# Table of Fermi velocity and lattice parameter c for crystals of space group I4mm that contain silicon

This data set lists the Fermi velocity and lattice parameter c of 8 crystals of space group I4mm that contain silicon. All values were calculated with PBEsol in VASP.

```
crystal	mean Fermi velocity (×10⁵ m/s)	c (Å)
InAgSi	10.42	12.200
InAuSi	10.14	11.703
InNiSi	7.82	11.111
TaSiGe	7.65	8.302
WSiGe	5.00	8.009
VSiGe	4.88	7.962
MoSiC	4.75	8.265
PtMoSi	3.87	9.723
```

On the whole, lattice parameter c and Fermi velocity rise together: where the lattice parameter c is larger, the Fermi velocity tends to be higher as well. One counter-example is PtMoSi, whose lattice parameter c of 9.723 Å is larger than the 8.009 Å of WSiGe. Even so, its Fermi velocity is lower, at 3.87 ×10⁵ m/s compared with 5.00 ×10⁵ m/s. The highest Fermi velocity in the table belongs to InAgSi (10.42 ×10⁵ m/s), and the lowest to PtMoSi (3.87 ×10⁵ m/s).